Table of surface energy and work function, films that contain tantalum

Listed: surface energy and work function of 12 films that contain tantalum. All values were calculated with PBEsol in GPAW 26.7.0.

```
crystal	crystal structure	film	surface energy (J/m²)	work function (eV)
TiTaSi2(11-20)	R-3m	3.6 Å	2.0	4.4
TaWMo2(110)	Heusler	4.5 Å	3.1	4.5
TaMoN2(10-10)	P-3m1	7.5 Å	2.4	4.5
TaMo2(001)	Cmcm	4.5 Å	3.0	4.5
TaCo3(111)	Cu3Au type	8.3 Å	3.1	5.0
TaNb2CN2(001)	Immm	9.4 Å	2.0	3.5
TaNbP2(010)	Imm2	8.3 Å	3.1	4.8
Ta4VC5(010)	Immm	6.6 Å	1.7	3.7
TaB2(11-20)	P6/mmm	9.3 Å	2.7	4.8
Ta2NbN3(10-10)	P-62m	4.5 Å	3.7	4.6
TaWSi2Ge2(010)	Amm2	7.0 Å	2.2	4.4
ScTaGa2As2(110)	F222	6.6 Å	1.3	4.2
```

Of all entries, the work function is largest for TaCo3(111), at 5.0 eV, and smallest for TaNb2CN2(001), at 3.5 eV. Where the work function is larger, the surface energy is mostly higher too.

TaB2(11-20) and TaWMo2(110) run against this. TaB2(11-20) has the larger work function (4.8 eV against 4.5 eV), but its surface energy, 2.7 J/m², is lower than the 3.1 J/m² of TaWMo2(110). The tendency is also not followed by TaCo3(111) when compared with Ta2NbN3(10-10). Although a larger work function is recorded for TaCo3(111) (5.0 eV, against 4.6 eV for Ta2NbN3(10-10)), its surface energy of 3.1 J/m² is lower than that of Ta2NbN3(10-10), which is 3.7 J/m².